# Crystals that contain oxygen: formation energy, density and volume per atom

Below are formation energy, density and volume per atom of 20 crystals that contain oxygen. We calculated them with Quantum ESPRESSO 7.5 at the PBEsol level. The mean atomic mass is not a calculated result. It follows from the formula.

```
crystal                    formation energy (eV/atom)  density (g/cm³)  volume per atom (Å³)  mean atomic mass (u)
Li8SiGeO8 (Amm2)                              -2.2392              2.8                 9.270                    16
HfVO4 (R-3m)                                  -2.8074              8.4                 9.638                    49
LiTaO3 (Pnma)                                 -2.6786              7.8                10.095                    47
Li2TaSbO6 (R-3)                               -2.2300              6.5                10.484                    41
MgRe4O8 (R-3m)                                -1.4381             10.4                11.047                    69
Ca2TiRuO6 (I4/m)                              -2.5631              4.8                11.133                    33
SrCaTiRuO6 (Pmmm)                             -2.5655              5.3                11.574                    37
Sr2LiReO6 (Fm-3m)                             -2.4435              6.5                11.854                    46
LaTiO3 (cubic perovskite)                     -3.3080              6.6                11.880                    47
LiLaSn2O6 (I-42m)                             -2.1498              6.3                12.630                    48
NbCuAg2O4 (P-6m2)                             -0.9946              6.9                13.070                    55
Sr2ScNbO6 (P4/mmm)                            -3.1607              5.2                13.147                    41
Ba3ZrNb2O9 (P4/mmm)                           -3.1028              6.6                13.928                    56
La4PdO8 (Cmmm)                                -2.7337              7.2                13.977                    61
Ba2ZrNbO6 (Fm-3m)                             -3.1486              6.6                14.059                    55
BaZr2PbO6 (P4/mmm)                            -2.9503              7.2                14.432                    62
Sr2RuS2O2 (I4/mmm)                            -1.7315              5.2                16.947                    53
BaAg2O2 (I4_1/amd)                            -1.1539              7.0                18.144                    77
K4PbO4 (P-1)                                  -1.3197              3.9                20.472                    48
K4Br2O (I4/mmm)                               -1.5392              2.6                30.308                    47
```

On the whole, the density is higher in crystals whose mean atomic mass is higher. Ba3ZrNb2O9 breaks the pattern when set beside LiTaO3. Its mean atomic mass is higher (56 u against 47 u). Its density, however, is lower (6.6 g/cm³ against 7.8 g/cm³).

The atoms of Ba3ZrNb2O9 are heavier than those of LiTaO3. Even so, Ba3ZrNb2O9 is less dense. Each atom of Ba3ZrNb2O9 takes up 13.928 Å³, while each atom of LiTaO3 takes up 10.095 Å³. The larger volume per atom fully accounts for the lower density. MgRe4O8 has the highest density here (10.4 g/cm³). K4Br2O has the lowest (2.6 g/cm³).